The table below holds lattice parameter b and lattice parameter a for 7 crystals of space group Ibam. All values were calculated with PBE+D3 using CP2K 2026.2.

\begin{tabular}{lrr}
\hline
crystal & b (Å) & a (Å) \\
\hline
K2NaAlAs2 & 14.9597 & 6.720 \\
Ca2ZnBi2 & 13.2567 & 6.803 \\
Sr2ZnBi2 & 13.8492 & 7.056 \\
Sr2HgBi2 & 14.0648 & 7.212 \\
NaAlHg2As2 & 11.4889 & 7.310 \\
Ba2ZnBi2 & 14.4879 & 7.382 \\
Ba2HgBi2 & 14.7100 & 7.483 \\
\hline
\end{tabular}

Checked lattice parameter b against lattice parameter a: no clear connection in these data.